Scope: 9 point defects in crystals that contain tantalum. Quantities: gap between filled and empty levels and maximum atomic spin moment. All were calculated with r2SCAN in VASP. The crystal structures were relaxed beforehand with PBEsol.

```
crystal    crystal structure                        defect  gap between filled and empty levels (eV)  max. spin moment of an atom (μB)
GdTaO4                  C2/c     P-doped, cell of 24 atoms                                      0.70                               6.8
Ta2NiO6             P4_2/mnm    Fe-doped, cell of 36 atoms                                      0.14                               3.7
LiTaO3                   R3c    Ru-doped, cell of 40 atoms                                      1.36                               2.0
LaYTa2O8                  P2     W-doped, cell of 24 atoms                                      0.53                               0.8
LaTa3O9                 C2/m     N-doped, cell of 26 atoms                                      0.82                               0.5
Ta2O5                   Pmmn                        25% Hf                                      0.00                               0.3
Rb2KTaO8               I-42m  Rb vacancy, cell of 23 atoms                                      0.00                               0.1
Na2TaNbO6                 R3    Zr-doped, cell of 40 atoms                                      0.03                               0.1
Y2TaNbO8                  C2    Ca-doped, cell of 24 atoms                                      0.00                               0.1
```

The trend is positive. Crystals whose maximum atomic spin moment is larger usually show a larger gap between filled and empty levels. An exception: Fe-doped Ta2NiO6 has a larger maximum atomic spin moment than N-doped LaTa3O9 (3.7 μB, 0.5 μB), but a smaller gap between filled and empty levels (0.14 eV, 0.82 eV).